A look at films that contain zirconium through their surface energy and mean nearest-neighbour distance

Here are 14 films that contain zirconium, each with its surface energy and mean nearest-neighbour distance as calculated by PBEsol. The calculations were run in VASP 6.6.1.

| crystal | crystal structure | film | surface energy (J/m²) | mean nearest-neighbour distance (Å) |
|---|---|---|---|---|
| ZrHfSe4(11-20) | R-3m | 9.9 Å | 0.01 | 2.61 |
| ZrHf(11-20) | WC type | 6.3 Å | 1.94 | 2.98 |
| ZrTiSi4(010) | Amm2 | 7.2 Å | 2.14 | 2.49 |
| ZrSb(001) | P2_13 | 5.6 Å | 0.72 | 2.94 |
| Zr3C2(0001) | R-3c | 5.4 Å | 2.56 | 2.02 |
| ZrPtSi(110) | half-Heusler | 6.4 Å | 2.19 | 2.53 |
| ZrVNi4(100) | C2/m | 11.7 Å | 2.38 | 2.46 |
| SrZrO3(100) | Pnma | 8.7 Å | 1.26 | 2.11 |
| BaLa2ZrO6(001) | P2_1/c | 9.0 Å | 0.78 | 2.13 |
| ZrTi(100) | Pmmn | 10.7 Å | 1.80 | 2.85 |
| ZrTaC2(11-20) | R-3m | 9.6 Å | 3.58 | 2.17 |
| ZrHfN2(11-20) | P-6m2 | 9.4 Å | 2.83 | 2.17 |
| ZrHfO4(100) | P2_1 | 10.1 Å | 1.88 | 2.05 |
| ZrO2(001) | rutile | 6.5 Å | 1.52 | 1.95 |

In this table, the mean nearest-neighbour distance and the surface energy show no clear relation to each other. Of all the crystals in the table, ZrTaC2(11-20) has the highest surface energy, at 3.58 J/m², and ZrHfSe4(11-20) has the lowest, at 0.01 J/m². BaLa2ZrO6(001) and ZrHfN2(11-20) are a near match in mean nearest-neighbour distance (2.13 Å and 2.17 Å) but not in surface energy, which is 0.78 J/m² for BaLa2ZrO6(001) and 2.83 J/m² for ZrHfN2(11-20).